The values of ionisation energy, electron affinity and band gap in the table come from HSE06@PBE calculations in GPAW 26.7.0 on 11 films that contain sulfur. A relaxation with PBEsol precedes these calculations and fixes the structures.

| crystal | crystal structure | film | ionisation energy (eV) | electron affinity (eV) | band gap (eV) |
|---|---|---|---|---|---|
| MgCdS2(11-20) | P3m1 | 4.1 Å | 7.166 | 3.25 | 3.91 |
| MgZn2CdS4(11-20) | P3m1 | 3.9 Å | 7.082 | 3.10 | 3.99 |
| Ta3P3S2O13(100) | – | 10 Å, S at the surface | 6.970 | 4.15 | 2.82 |
| ZrHfS4(010) | P2_1/c | 12.5 Å | 6.951 | 5.01 | 1.94 |
| ZnCdSeS(11-20) | P3m1 | 4.0 Å | 6.793 | 3.26 | 3.54 |
| ZnBeTeS(010) | Cm | 3.9 Å | 6.431 | 2.48 | 3.95 |
| ZrSO(001) | P2_13 | 5.7 Å | 6.094 | 2.59 | 3.50 |
| Cd3TeSeS(010) | Cm | 6.5 Å | 6.077 | 3.71 | 2.37 |
| ZrS2(001) | P2_1/c | 9.3 Å | 5.864 | 3.80 | 2.06 |
| Cd3Te2S(110) | – | 14 Å, S at the surface | 5.756 | 4.22 | 1.54 |
| BaSnS2(010) | P2_1/c | 6.0 Å | 4.293 | 1.63 | 2.66 |

The electron affinity reaches its maximum for ZrHfS4(010) (5.01 eV) and its minimum for BaSnS2(010) (1.63 eV). Crystals with a larger electron affinity mostly have a smaller band gap. An exception is MgCdS2(11-20), whose electron affinity of 3.25 eV is larger than that of BaSnS2(010) (1.63 eV), while its band gap, 3.91 eV, is larger than that of BaSnS2(010), 2.66 eV. The tendency also fails for Ta3P3S2O13(100) and Cd3TeSeS(010). Here Ta3P3S2O13(100) reaches 4.15 eV in electron affinity against 3.71 eV for Cd3TeSeS(010), so its electron affinity is larger, yet its band gap is larger, with 2.82 eV against 2.37 eV.